Below are 7 crystals of space group P4/mmm with their Young's modulus and elastic constant C44. Each value was computed in UPET at the PET-OMAD-S level.

| crystal | Young's modulus (GPa) | C44 (GPa) |
|---|---|---|
| Ta3Al5 | 189 | 91 |
| Ti2TaAl5 | 182 | 89 |
| MgZn2Cu | 82 | 68 |
| Hf2SN | 232 | 51 |
| LuYIn6 | 66 | 29 |
| TiTa4Mo5 | 118 | 29 |
| CsSnI2Br | 20 | 4 |

The elastic constant C44 spans from 4 GPa for CsSnI2Br to 91 GPa for Ta3Al5. In most cases, where the elastic constant C44 is higher, the Young's modulus is higher. The trend fails for Ti2TaAl5 against Hf2SN. Elastic constant C44: 89 GPa and 51 GPa. Young's modulus: 182 GPa and 232 GPa. The Young's modulus of Ti2TaAl5 is lower despite the higher elastic constant C44.